**Ionisation energy, electron affinity and band gap of single layers**

The table summarizes the ionisation energy, electron affinity and band gap computed for 7 single layers, using the r2SCAN method as implemented in the unnamed plane-wave code. The geometries used here were obtained from an earlier relaxation with r2SCAN+rVV10.

| crystal | ionisation energy (eV) | electron affinity (eV) | band gap (eV) |
|---|---|---|---|
| MoO3 | 8.86 | 6.64 | 2.2 |
| ZnMoO4 | 7.96 | 4.60 | 3.4 |
| CoMoTeO6 | 6.48 | 4.82 | 1.7 |
| ScInTe3 | 5.43 | 4.58 | 0.8 |
| Bi4Sb2Te8S | 5.32 | 4.36 | 1.0 |
| PbO | 4.84 | 2.04 | 2.8 |
| CrH2O2 | 2.86 | 1.71 | 1.1 |

A broad positive correlation between electron affinity and ionisation energy is observed, with a larger electron affinity mostly going together with a higher ionisation energy. This tendency is not followed by CoMoTeO6 and ZnMoO4. Although the electron affinity of CoMoTeO6 is larger (4.82 eV against 4.60 eV), its ionisation energy of 6.48 eV is lower than the 7.96 eV of ZnMoO4. Among the crystals listed, MoO3 exhibits the highest ionisation energy, at 8.86 eV, while CrH2O2 exhibits the lowest, at 2.86 eV. The mean ionisation energy is 7.77 eV for the 3 members that contain molybdenum and 4.61 eV for the remainder of the set.